# Crystals of 5 elements: computed Young's modulus and bulk modulus

This memo covers 12 crystals of 5 elements. For each one the table gives Young's modulus and bulk modulus, as calculated with MACE-MPA-0 in MACE.

<table>
<tr><th>crystal</th><th>structure</th><th>Young's modulus (GPa)</th><th>bulk modulus (GPa)</th></tr>
<tr><td>GaInAg2TeSe3</td><td>P1</td><td>36</td><td>40.6</td></tr>
<tr><td>AlIn2TlSbAs3</td><td>Cm</td><td>50</td><td>47.9</td></tr>
<tr><td>SnPbBi2Cl2O4</td><td>Amm2</td><td>43</td><td>48.7</td></tr>
<tr><td>Al2InBSb2P2</td><td>Pmm2</td><td>70</td><td>70.7</td></tr>
<tr><td>BaScAlB2O7</td><td>R3</td><td>49</td><td>78.0</td></tr>
<tr><td>ZrHfTiVO8</td><td>Pm</td><td>53</td><td>88.2</td></tr>
<tr><td>LaNbSiGeO8</td><td>I-4m2</td><td>101</td><td>146.1</td></tr>
<tr><td>Ba4HfTi2SnO12</td><td>I4/mmm</td><td>233</td><td>153.0</td></tr>
<tr><td>Ba4ZrHf2TiO12</td><td>I4/mmm</td><td>235</td><td>158.3</td></tr>
<tr><td>AlGa2InCu2O8</td><td>Pm</td><td>114</td><td>160.2</td></tr>
<tr><td>BaSrZrRuO6</td><td>F-43m</td><td>198</td><td>161.8</td></tr>
<tr><td>TiTa4NbC2N4</td><td>P3m1</td><td>265</td><td>308.7</td></tr>
</table>

Sorting by Young's modulus mostly sorts by bulk modulus as well: crystals with a higher Young's modulus generally show a higher bulk modulus. The trend breaks for Ba4HfTi2SnO12 and AlGa2InCu2O8. With 233 GPa against 114 GPa, the Young's modulus of Ba4HfTi2SnO12 is higher, while its bulk modulus of 153.0 GPa is lower than the 160.2 GPa of AlGa2InCu2O8. The Young's modulus is highest for TiTa4NbC2N4, at 265 GPa, and lowest for GaInAg2TeSe3, at 36 GPa. The 4 crystals that contain titanium have a mean Young's modulus of 196 GPa, against 83 GPa for the rest.